The table lists the Young's modulus, bulk modulus and Debye temperature of 7 crystals of space group P-4m2, calculated with Stillinger-Weber in LAMMPS 22 Jul 2025.

```
crystal     Young's modulus (GPa)  bulk modulus (GPa)  elastic Debye temperature (K)
Hg4TeS3                      52.1                59.4                         174.28
Zn2TeSe                      83.4                75.2                         272.24
HgZnTe2                      44.7                47.1                         164.31
ZnCdSe2                      75.8                59.4                         261.21
ZnCd2HgSe4                   69.2                55.9                         229.34
HgCdTe2                      45.1                42.5                         161.34
Cd6SeS5                      97.3                59.7                         316.07
```

Crystals with a higher Young's modulus tend to have a higher Debye temperature as well. HgCdTe2 departs from this trend: its Young's modulus of 45.1 GPa exceeds the 44.7 GPa of HgZnTe2, yet its Debye temperature of 161.34 K is lower than the 164.31 K of HgZnTe2.